## Computed volume per atom, bulk modulus and formation energy for crystals that contain nitrogen

Calculated values of volume per atom, bulk modulus and formation energy for 14 crystals that contain nitrogen are collected in the table. All calculations used PET-OMAD-S and were run in UPET.

```
crystal	structure	volume per atom (Å³)	bulk modulus (GPa)	formation energy (eV/atom)
Y2Sc4AlGaN8	Fmmm	11.425	192	-1.61
AlBSbN	R3m	14.375	123	-0.28
W5MoN6	Imm2	10.068	354	-0.34
La2Sc3N5	Immm	13.653	142	-1.60
Y2Sc2AlN5	C2/m	11.958	176	-1.71
Hf3TiC2N2	P4mm	11.362	244	-1.48
GaInB2N4	I-4	8.916	244	-0.55
TlCN2	P6_3/mmc	16.492	44	0.36
ScGa4InN6	Cm	12.450	162	-0.66
Hf2TiNb2N5	I4mm	10.689	274	-1.64
TaMo3N4	C2/m	10.021	334	-0.76
Pb2NCl	R-3m	22.052	58	-0.11
Zr2HfCN2	Imm2	11.950	235	-1.69
V2WN3	P-62c	8.961	335	-1.15
```

W5MoN6 has the highest bulk modulus in the table, at 354 GPa, and TlCN2 the lowest, at 44 GPa. Ordered by bulk modulus, the crystals fall roughly into the reverse order of volume per atom. The trend does not hold for W5MoN6 relative to GaInB2N4. The bulk modulus is higher for W5MoN6 (354 GPa) than for GaInB2N4 (244 GPa), while the volume per atom is larger for W5MoN6 (10.068 Å³) than for GaInB2N4 (8.916 Å³).